The data cover 13 films that contain phosphorus. For each one the table gives the ionisation energy, electron affinity, band gap and mean nearest-neighbour distance. We calculated them with PBEsol, using the unnamed plane-wave code.

| crystal | crystal structure | film | ionisation energy (eV) | electron affinity (eV) | band gap (eV) | mean nearest-neighbour distance (Å) |
|---|---|---|---|---|---|---|
| Sc5Al5In10P4N16(010) | – | 8 Å, P at the surface | 5.6 | 4.42 | 1.186 | 2.02 |
| Al4GaAsP4(11-20) | R3m | 5.8 Å | 5.5 | 5.20 | 0.332 | 2.35 |
| CdSiP2(110) | I-42d | 18.0 Å | 5.5 | 4.43 | 1.058 | 2.31 |
| AlGa2In2P5(010) | Cm | 7.9 Å | 5.4 | 4.17 | 1.233 | 2.38 |
| GaIn2P3(11-20) | P3m1 | 8.1 Å | 5.3 | 4.03 | 1.262 | 2.43 |
| GaIn4P5(11-20) | R3m | 8.2 Å | 5.3 | 4.00 | 1.275 | 2.47 |
| In2PN(110) | Pmc2_1 | 16.6 Å | 5.2 | 4.83 | 0.371 | 2.23 |
| RuP4(001) | P-1 | 18.6 Å | 5.1 | 4.72 | 0.378 | 2.21 |
| AlIn4Sb2P3(11-20) | R3m | 6.4 Å | 5.0 | 4.67 | 0.380 | 2.54 |
| ZnBeGeSnP4(100) | I-4 | 13.5 Å | 5.0 | 4.85 | 0.160 | 2.25 |
| In6SbAs2P3(10-10) | P31m | 19.2 Å | 4.8 | 4.29 | 0.511 | 2.57 |
| SrCaZn4P4(010) | C2/m | 4.0 Å | 4.4 | 2.75 | 1.608 | 2.44 |
| SrCaCu2P2(11-20) | P-3m1 | 8.0 Å | 3.5 | 2.74 | 0.712 | 2.46 |

The largest band gap belongs to SrCaZn4P4(010) (1.608 eV). The smallest band gap belongs to ZnBeGeSnP4(100) (0.160 eV). Sorting by band gap roughly reverses the order by electron affinity. Crystals with a larger band gap mostly have a smaller electron affinity. AlGa2In2P5(010) is an exception. Its band gap is larger than that of SrCaCu2P2(11-20) (1.233 eV against 0.712 eV). Yet its electron affinity is larger: 4.17 eV against 2.74 eV.